### Table of maximum gap near the Fermi level, distance to the site's neighbours and change in volume per atom for lead-doped crystals

For each of 7 lead-doped crystals, the file records the maximum gap near the Fermi level, distance to the site's neighbours and change in volume per atom as calculated with r2SCAN using the unnamed plane-wave code.

| crystal | crystal structure | defect | max. gap near the Fermi level (eV) | mean distance to neighbours (Å) | change in volume (%) |
|---|---|---|---|---|---|
| CuBC4N4 | P-43m | Pb-doped, cell of 40 atoms | 1.7 | 2.5636 | 4.800 |
| Ga2S3 | P6_1 | Pb-doped, cell of 30 atoms | 1.6 | 2.6934 | 4.465 |
| Cu2ZnSnS4 | I-4 | Pb-doped, cell of 32 atoms | 0.4 | 2.7529 | 3.987 |
| BaYCuS3 | Cmcm | Pb-doped, cell of 36 atoms | 1.3 | 2.7138 | 3.314 |
| GaAlSb2 | R3m | Pb-doped, cell of 28 atoms | 0.5 | 2.9403 | 2.885 |
| LiNbO3 | R3c | Pb-doped, cell of 40 atoms | 2.9 | 2.1450 | 1.664 |
| Si | diamond | Pb-doped, cell of 54 atoms | 0.7 | 2.5620 | 1.365 |

In most cases, the entries with a larger maximum gap near the Fermi level are those with a smaller distance to the site's neighbours. One counter-example is Pb-doped Ga2S3, whose maximum gap near the Fermi level of 1.6 eV is larger than the 0.7 eV of Pb-doped Si. Even so, its distance to the site's neighbours is larger, at 2.6934 Å compared with 2.5620 Å. The values of maximum gap near the Fermi level span from 0.4 eV (Pb-doped Cu2ZnSnS4) up to 2.9 eV (Pb-doped LiNbO3).